**Band gap and minimum optical phonon frequency of crystals that contain sulfur**

This table gives calculated values of the band gap and minimum optical phonon frequency for 12 crystals that contain sulfur. All calculations were carried out with HSE06 in the unnamed code.

| crystal | structure | band gap (eV) | min. optical phonon at Γ (cm⁻¹) |
|---|---|---|---|
| CdSnS2 | P4/mmm | 0.000 | -32.2 |
| MnCu2SiS4 | Pmn2_1 | 2.517 | 59.9 |
| AlAgS2 | P3m1 | 2.842 | 32.3 |
| IrS2 | rutile | 0.000 | -87.0 |
| WMoS6 | P4/n | 1.887 | 11.2 |
| ZnAg2SnS4 | I-4 | 1.690 | 38.8 |
| Al2Cu2SeS3 | C2 | 2.859 | 73.2 |
| Sc2S3 | C2/m | 2.074 | 82.6 |
| Li2ZnSiSe2S2 | C2 | 3.299 | 88.7 |
| In2S3 | C2/m | 1.445 | -52.5 |
| HfS2 | Pca2_1 | 1.989 | 72.0 |
| LiAgB2S4 | I-4 | 3.029 | 88.2 |

On the whole, the minimum optical phonon frequency is higher where the band gap is larger. AlAgS2 and HfS2 go against this tendency. The band gap is larger for AlAgS2 (2.842 eV) than for HfS2 (1.989 eV), whereas the minimum optical phonon frequency of AlAgS2, 32.3 cm⁻¹, is lower than that of HfS2, 72.0 cm⁻¹. Look down the phonon frequencies in the table above. A negative number there stands for an imaginary frequency, and this tells us that the structure is unstable in this form. These results do not show whether each crystal can be made, and a number of them are purely hypothetical.